**Results for crystals that contain gallium: band gap and formation energy**

This memo covers 12 crystals that contain gallium. For each one the table gives band gap and formation energy, as calculated with r2SCAN+rVV10 in VASP.

| crystal | band gap (eV) | formation energy (eV/atom) |
|---|---|---|
| YAl4GaN6 (P3m1) | 2.9 | -1.4395 |
| GaBN2 (P-62m) | 2.8 | -0.6937 |
| GaBN2 (Pmm2) | 2.6 | -0.5925 |
| GaBN2 (Pmma) | 2.6 | -0.5790 |
| YGaN2 (P3m1) | 1.2 | -1.0774 |
| Ga2HgTe4 (I-4) | 1.1 | -0.3444 |
| ScGaTeSe2 (R3m) | 0.4 | -1.0783 |
| Ga2NCl (P-6m2) | 0.4 | -0.4158 |
| GaB3As2N2 (P3m1) | 0.0 | 0.3980 |
| LiGaTe2 (P3m1) | 0.0 | -0.5035 |
| Ga2Ge2Te5 (P-3m1) | 0.0 | -0.1315 |
| Ga2Sn2Te5 (P-3m1) | 0.0 | -0.2254 |

The formation energy is highest for GaB3As2N2, at 0.3980 eV/atom, and lowest for YAl4GaN6, at -1.4395 eV/atom. In most cases a larger band gap goes along with a lower formation energy. GaBN2 (Pmma) goes against this: its band gap is larger than that of ScGaTeSe2 (2.6 eV against 0.4 eV), yet its formation energy is higher (-0.5790 eV/atom against -1.0783 eV/atom). A further case is Ga2HgTe4. With 1.1 eV, it has the larger band gap compared with 0.0 eV for LiGaTe2, yet its formation energy of -0.3444 eV/atom is higher than the -0.5035 eV/atom found for LiGaTe2.